For 8 films with (110) faces, the mean nearest-neighbour distance and surface energy were calculated with MACE-MPA-0, using MACE 0.3.16. The results are collected in the table that follows.

| crystal | crystal structure | film | mean nearest-neighbour distance (Å) | surface energy (J/m²) |
|---|---|---|---|---|
| RbAu(110) | CsCl type | 8.9 Å | 3.5713 | 0.2 |
| MnAlAu2(110) | Heusler | 8.9 Å | 2.7545 | 0.8 |
| NiCuAgSn(110) | F-43m | 4.4 Å | 2.6401 | 0.8 |
| TiAlCo2(110) | P4/mmm | 8.3 Å | 2.4602 | 1.9 |
| NiCuSe2S2(110) | P2/m | 11.6 Å | 2.2915 | 0.2 |
| TaNbC2(110) | P4/mmm | 11.1 Å | 2.1797 | 1.7 |
| RuO2(110) | I4_1/amd | 4.0 Å | 1.8921 | 1.4 |
| AlN(110) | zinc blende | 4.6 Å | 1.8288 | 2.3 |

- The table points to an inverse tendency: the surface energy mostly declines as the mean nearest-neighbour distance grows.
- The tendency does not hold everywhere. For MnAlAu2(110), the mean nearest-neighbour distance is 2.7545 Å, above the 2.2915 Å of NiCuSe2S2(110), but the surface energy of MnAlAu2(110), 0.8 J/m², is higher than that of NiCuSe2S2(110), 0.2 J/m².
- The 3 crystals that contain aluminium have a mean surface energy of 1.7 J/m², the others one of 0.9 J/m².